Density and mean nearest-neighbour distance across crystals of space group P4/mmm

Computed with PBE (CP2K 2026.2): density and mean nearest-neighbour distance for 11 crystals of space group P4/mmm. Only the mean atomic mass is not a calculated value. It follows from the formula.

```
crystal    density (g/cm³)  mean atomic mass (u)  mean nearest-neighbour distance (Å)
NaLaTi2O6             4.92                    35                                2.098
MgAlHC                2.67                    16                                2.150
LiInO                 5.45                    46                                2.190
Ba2ZrTiO6             5.94                    51                                2.211
Ca2SnPbO6             5.67                    50                                2.233
Ca2NbBiO6             5.15                    48                                2.239
YInN2                 6.80                    58                                2.418
InPt5As              16.29                   166                                2.647
La2Al8Fe              4.12                    50                                2.831
MgGeTeSe              5.14                    76                                2.882
Cs2LiAlI6             4.14                   106                                3.076
```

At 3.076 Å, the mean nearest-neighbour distance of Cs2LiAlI6 is the largest here. The mean nearest-neighbour distance of NaLaTi2O6, 2.098 Å, is the smallest. Where the mean atomic mass is higher, the mean nearest-neighbour distance is mostly larger as well. Ba2ZrTiO6 and Ca2NbBiO6 go against this: Ba2ZrTiO6 has the higher mean atomic mass (51 u vs 48 u), yet its mean nearest-neighbour distance is smaller (2.211 Å vs 2.239 Å). Ba2ZrTiO6 and La2Al8Fe have nearly the same mean atomic mass (51 u, 50 u) but clearly different mean nearest-neighbour distance: 2.211 Å vs 2.831 Å.